# Results for sheets that contain cadmium: band gap and electron affinity

Using LDA in VASP, we calculate the band gap and electron affinity for each of 6 sheets that contain cadmium. The table shows the values. Before these calculations, PBE+D3(BJ) relaxes all crystal structures.

```
crystal,form,band gap (eV),electron affinity (eV)
MgCdCl4,2 layers,3.94,4.18
CaCdBr4,2 layers,3.01,4.52
ZnCdP2S6,single layer,2.05,4.26
CdGeI4,single layer,1.84,4.27
CdCl2,4 layers,3.27,4.83
CdBiClO2,2 layers,2.90,4.41
```

The electron affinity does not follow the band gap in any clear way in this set. The electron affinity is largest for CdCl2, at 4.83 eV, and smallest for MgCdCl4, at 4.18 eV.